Crystals of four elements: minimum direct gap, effective electron mass and effective hole mass

For 8 crystals of four elements we computed the minimum direct gap, effective electron mass and effective hole mass with PBE in CP2K, and the results are collected in the table. We did not relax the structures with the same method. They had been relaxed with rev-vdW-DF2 before these calculations. The mean atomic mass is included for reference and is simply worked out from the formula of each crystal.

| crystal | structure | minimum direct gap (eV) | electron mass (mₑ) | hole mass (mₑ) | mean atomic mass (u) |
|---|---|---|---|---|---|
| Al2B2AsN3 | Pmm2 | 1.411 | 0.33 | 0.664 | 24 |
| AgSbNCl | R3m | 1.108 | 0.32 | 0.622 | 70 |
| NbInPb2O6 | Pmm2 | 2.411 | 0.45 | 0.690 | 72 |
| WMo2Se2S4 | P3m1 | 0.910 | 0.63 | 0.929 | 74 |
| HfSnSeS3 | P3m1 | 1.437 | 0.44 | 0.330 | 79 |
| TaPb2SbO6 | Pmm2 | 1.248 | 0.49 | 1.176 | 81 |
| WMoSe3S | P3m1 | 1.424 | 0.54 | 0.915 | 91 |
| W2Mo2Te7Se | P3m1 | 0.776 | 0.56 | 1.368 | 128 |

A larger effective hole mass is usually found in the crystals with a larger effective electron mass, although not in every case. Compare WMo2Se2S4 with TaPb2SbO6. Although WMo2Se2S4 has a larger effective electron mass (0.63 mₑ versus 0.49 mₑ), its effective hole mass is smaller (0.929 mₑ versus 1.176 mₑ). If we split the table into the 3 crystals that contain molybdenum and the rest, the mean effective hole mass comes out at 1.071 mₑ and 0.696 mₑ respectively. W2Mo2Te7Se has the largest effective hole mass in the table, at 1.368 mₑ, and HfSnSeS3 has the smallest effective hole mass, at 0.330 mₑ. Not all of these crystals need be possible to make. Calculations like these cannot settle that, and some of the structures exist only on paper.